## Effective electron mass and minimum direct gap of crystals of space group P4/mmm

This table gives calculated effective electron mass and minimum direct gap for 10 crystals of space group P4/mmm. The method is vdW-DF-cx, and the calculations were done in SIESTA. Relaxation of the structures was done earlier, using PBE. The mean atomic mass comes from the formula alone, not from the calculations.

| crystal | electron mass (mₑ) | mean atomic mass (u) | minimum direct gap (eV) |
|---|---|---|---|
| CsRbSn2Br6 | 0.14 | 94 | 0.666 |
| CsRbGe2Br6 | 0.13 | 84 | 0.669 |
| Cs2SnPbCl6 | 0.24 | 80 | 1.421 |
| HfTiPb2O6 | 0.76 | 74 | 1.713 |
| CsRbPb2Br6 | 0.22 | 111 | 1.751 |
| TiSnPb2O6 | 0.72 | 68 | 1.874 |
| LiMg6GaO8 | 0.43 | 22 | 2.833 |
| LaYAl2O6 | 0.50 | 38 | 3.208 |
| Ba2SrZr3O9 | 0.49 | 52 | 3.375 |
| BaCaHf2O6 | 0.48 | 63 | 3.855 |

- At one end of the minimum direct gap column stands BaCaHf2O6 with 3.855 eV. At the other end stands CsRbSn2Br6 with 0.666 eV.
- As a rule here, the mean atomic mass is lower in crystals whose minimum direct gap is larger.
- BaCaHf2O6 and LiMg6GaO8 go against this. Although BaCaHf2O6 has the larger minimum direct gap of the two (3.855 eV and 2.833 eV), its mean atomic mass of 63 u is higher than the 22 u of LiMg6GaO8.
- Taken as a group, the 6 crystals that contain oxygen have a mean minimum direct gap of 2.810 eV. The remaining crystals have a mean of 1.127 eV.

Calculations of this kind do not show whether all of these crystals can be made. Some of them exist only on paper.